Table of mean nearest-neighbour distance and density for crystals of space group P4/mmm that contain nitrogen

Values of mean nearest-neighbour distance and density for 7 crystals of space group P4/mmm that contain nitrogen are given below. They were computed with VASP 6.6.1 using optB88-vdW.

| crystal | mean nearest-neighbour distance (Å) | density (g/cm³) |
|---|---|---|
| TaNbN2 | 2.2177 | 11.4 |
| Hf3TiN4 | 2.1957 | 11.8 |
| Hf2CN | 2.2931 | 13.2 |
| ZrHf3N4 | 2.2614 | 12.0 |
| TaCrN2 | 2.1330 | 10.8 |
| Ti2CN | 2.1428 | 5.1 |
| ScGaN2 | 2.2009 | 5.5 |

- Density and mean nearest-neighbour distance tend to rise together across the table.
- The tendency does not hold for Hf3TiN4 compared with TaNbN2. Although Hf3TiN4 has the higher density (11.8 g/cm³, against 11.4 g/cm³ for TaNbN2), its mean nearest-neighbour distance of 2.1957 Å is smaller than the 2.2177 Å of TaNbN2.
- Mean nearest-neighbour distance ranges from 2.1330 Å for TaCrN2 to 2.2931 Å for Hf2CN.